# Values of formation energy and effective electron mass for a set of crystals that contain indium

All values in the table come from PBE calculations in VASP, and they cover the formation energy and effective electron mass of 10 crystals that contain indium.

| crystal | structure | formation energy (eV/atom) | electron mass (mₑ) |
|---|---|---|---|
| AlIn3As2P2 | P1 | −0.305 | 0.04 |
| Al2In4As3P3 | P3m1 | −0.301 | 0.05 |
| Al3In3As5P | P3m1 | −0.341 | 0.05 |
| InAlN2 | Pna2_1 | −0.643 | 0.18 |
| NaInO2 | R-3m | −1.647 | 0.27 |
| YGa2InO6 | R3 | −2.118 | 0.27 |
| Sc5AlIn2N8 | P3m1 | −1.158 | 0.32 |
| Al2InN3 | P-3m1 | −0.581 | 0.35 |
| YScInN3 | C2/m | −1.070 | 0.39 |
| Sc2GaInO6 | P1 | −2.538 | 0.40 |

Looking at effective electron mass, Sc2GaInO6 comes out highest at 0.40 mₑ and AlIn3As2P2 lowest at 0.04 mₑ. Crystals with a higher formation energy mostly have a smaller effective electron mass, though not in every case. YScInN3 and YGa2InO6 go the other way. The formation energy is −1.070 eV/atom for YScInN3 and −2.118 eV/atom for YGa2InO6, so higher for YScInN3, but the effective electron mass of YScInN3 is larger, 0.39 mₑ against 0.27 mₑ. A mean effective electron mass of 0.05 mₑ holds for the 3 crystals that contain phosphorus, compared with 0.31 mₑ for the others.